**Crystals that contain sodium: volume per atom and density**

We ran r2SCAN calculations in VASP 6.6.1 for 7 crystals that contain sodium, and the table gives their volume per atom and density. Mean atomic masses are listed for reference. They follow from the formula alone.

| crystal | structure | volume per atom (Å³) | density (g/cm³) | mean atomic mass (u) |
|---|---|---|---|---|
| NaMgF3 | cubic perovskite | 11.60 | 3.0 | 20.9 |
| KNaF2 | R-3m | 15.11 | 2.8 | 25.0 |
| NaPbF3 | cubic perovskite | 21.67 | 4.4 | 57.4 |
| NaScSe2 | P4/mmm | 21.76 | 4.3 | 56.5 |
| NaGeSe | P4/nmm | 22.16 | 4.4 | 58.2 |
| NaHg2 | P6/mmm | 24.44 | 9.6 | 141.4 |
| NaGeI3 | cubic perovskite | 40.85 | 3.9 | 95.3 |

The highest density in the table belongs to NaHg2, at 9.6 g/cm³. At the other end is KNaF2, with 2.8 g/cm³. The density and the mean atomic mass tend to rise together: a higher density usually comes with a higher mean atomic mass.

The tendency does not hold for NaPbF3 and NaGeI3. The density of NaPbF3 is higher, at 4.4 g/cm³ against 3.9 g/cm³, but its mean atomic mass is lower: 57.4 u against 95.3 u. NaGeI3 is less dense than NaPbF3 even though its atoms are heavier. The reason is that they take up more room, 40.85 Å³ per atom against 21.67 Å³.